### Table of volume per atom and density for crystals that contain iridium

This table contains 20 crystals that contain iridium together with their volume per atom and density. None of the values were taken from elsewhere, since I calculated all of them with PET-OMAD-S in UPET.

| crystal | structure | volume per atom (Å³) | density (g/cm³) |
|---|---|---|---|
| TaIr5 | C2/m | 14.512 | 21.779 |
| CuIrMo2 | Pmm2 | 13.996 | 13.278 |
| Ti2Zn5Ir | I4/mmm | 14.178 | 9.001 |
| IrW | Pmma | 14.722 | 21.209 |
| Al3CoIr2 | P-3m1 | 12.767 | 11.366 |
| IrRuMo2Si8 | Cmmm | 14.965 | 6.564 |
| Ir5Sn7 | I4mm | 19.683 | 12.599 |
| Al8Cu4AgIr3 | Cm | 14.686 | 8.159 |
| AuIrGe2 | Pmn2_1 | 16.470 | 13.471 |
| CoIrSi2 | P2_1 | 11.965 | 10.662 |
| IrSn | NiAs type | 19.154 | 13.478 |
| Al3Ir | P-6m2 | 15.257 | 7.433 |
| Al10Co2Cu2Ir | P4mm | 15.543 | 5.035 |
| ZrIrSi | Pnma | 15.778 | 10.929 |
| Ni5Pd2IrSi8 | Pm | 12.861 | 7.450 |
| NbIrW2O8 | Cmmm | 11.155 | 9.686 |
| Y3AgIr2 | P-3m1 | 20.301 | 10.347 |
| LiTiIr2 | Heusler | 13.202 | 13.812 |
| IrRuGe2 | Pmc2_1 | 14.693 | 12.391 |
| IrSi | CsCl type | 13.149 | 13.911 |

The density and the volume per atom do not seem to be related in any clear way here. Density is the mean atomic mass divided by the volume per atom. With the mass in u and the volume in Å³, multiplying by 1.6605 gives the density in g/cm³.